The following table reports calculated effective electron mass, minimum direct gap and effective hole mass for 11 crystals that contain zirconium, obtained with r2SCAN+rVV10 in VASP. The geometries underlying these results were relaxed with PBE+D3(BJ) in a preceding step. The mean atomic mass is determined by the composition and is therefore not an outcome of the calculations.

```
crystal      structure  electron mass (mₑ)  minimum direct gap (eV)  mean atomic mass (u)  hole mass (mₑ)
ZrHfI2N2           R3m               0.865                      2.3                 91.92            0.63
Zr2Hf2SnS10      P-3m1               0.638                      1.8                 65.25            0.71
ZrHf2Se2S4        P3m1               0.551                      1.5                 81.60            0.33
Zr2SeS3           P3m1               0.656                      1.3                 59.60            0.33
ZrSn4Se2S8        P3m1               0.586                      1.3                 65.37            0.60
Zr2Se3S           P3m1               0.468                      1.2                 75.24            0.27
ZrSn4Se10        P-3m1               0.402                      1.0                 90.38            0.50
ZrSn3S8           C2/m               0.551                      1.0                 58.65            0.64
ZrHf3Se2S6          Pm               0.506                      0.9                 81.42            0.59
ZrPtS4            C2/m               0.391                      0.9                 69.09            0.85
ZrHf3Se8         P-3m1               0.441                      0.7                104.87            0.40
```

The largest effective electron mass in the table belongs to ZrHfI2N2 (0.865 mₑ) and the smallest effective electron mass to ZrPtS4 (0.391 mₑ). For the majority of entries, a crystal whose effective electron mass is larger than that of another also has a larger minimum direct gap. For ZrHf3Se2S6 and ZrSn4Se10 the trend is reversed: ZrHf3Se2S6 has the larger effective electron mass of the two (0.506 mₑ against 0.402 mₑ), while its minimum direct gap is smaller (0.9 eV against 1.0 eV).